# Computed maximum gap near the Fermi level and change in volume per atom of point defects in crystals that contain silicon

Here we have 16 point defects in crystals that contain silicon, and the table gives their maximum gap near the Fermi level and change in volume per atom as we calculate them with r2SCAN in GPAW.

| crystal | crystal structure | defect | max. gap near the Fermi level (eV) | change in volume (%) |
|---|---|---|---|---|
| Si7Ge | Pm | Bi-doped, cell of 32 atoms | 0.3 | 2.102 |
| SiGe | zinc blende | B-doped, cell of 32 atoms | 0.7 | -2.603 |
| Ru4Si3Ge | R3 | Ga-doped, cell of 32 atoms | 0.2 | -0.116 |
| SiGe7 | P3m1 | Al-doped, cell of 32 atoms | 0.3 | 0.704 |
| Zr3Si3N8 | R3 | Ge-doped, cell of 28 atoms | 0.7 | 4.783 |
| Rb2SiF6 | Fm-3m | Cl-doped, cell of 36 atoms | 6.8 | 3.225 |
| Si5Ge2 | Imm2 | As-doped, cell of 28 atoms | 0.3 | -0.298 |
| SrSiO3 | cubic perovskite | Ba-doped, cell of 40 atoms | 3.5 | 1.498 |
| Si2GeSnO8 | Cmm2 | 6.25% H | 2.4 | 1.697 |
| Si3Ge3N8 | P-6 | 12.5% O | 2.7 | 3.550 |
| HfSiC2 | R3m | Ta-doped, cell of 28 atoms | 1.4 | -0.980 |
| SiC | P6_3mc | Ga-doped, cell of 32 atoms | 2.3 | 1.357 |
| Si | C2/m | 3.12% Ga | 0.5 | 0.494 |
| SiGe6 | R-3m | Sb-doped, cell of 42 atoms | 0.4 | 1.804 |
| Si7SnC8 | Pm | 12.5% N | 1.7 | -1.072 |
| Si5Ge3 | P-43m | 10% In | 0.3 | 4.045 |

Sorting by maximum gap near the Fermi level doesn't sort the crystals by change in volume per atom in any clear way. We get a mean change in volume per atom of -0.232 % for the 3 crystals that contain carbon and 1.607 % for all the others.